Poisson's ratio and transverse speed of sound of crystals of space group C2 that contain phosphorus

For 8 crystals of space group C2 that contain phosphorus, the Poisson's ratio and transverse speed of sound were calculated with PET-MAD-S 1.6, using UPET 0.3.1, and the results are collected in the following table. The mean atomic mass follows from the formula and is therefore not a calculated result.

```
crystal,Poisson's ratio,mean atomic mass (u),transverse speed of sound (km/s)
Cd2Pb2Sb3P,0.3294,129.4,1.580
Ga2In4Sb3P3,0.2730,88.1,2.358
Zn3CuSiSn3P8,0.2667,55.7,3.019
Cd2Sn2AsP3,0.3102,78.8,2.274
Al5As2P3,0.2499,37.8,3.897
Cd2Ge2AsP3,0.2896,67.2,2.623
Cd2Si2AsP3,0.2806,56.1,2.985
Al2Ga2Bi2SbP,0.2551,95.5,2.317
```

Of the crystals listed, Cd2Pb2Sb3P has the highest Poisson's ratio, 0.3294, and Al5As2P3 the lowest, 0.2499. The transverse speed of sound and the Poisson's ratio tend to move in opposite directions: where the transverse speed of sound is higher, the Poisson's ratio is usually lower. An exception is Cd2Si2AsP3. Its transverse speed of sound of 2.985 km/s exceeds the 2.317 km/s of Al2Ga2Bi2SbP, but its Poisson's ratio, 0.2806, is higher than that of Al2Ga2Bi2SbP, 0.2551.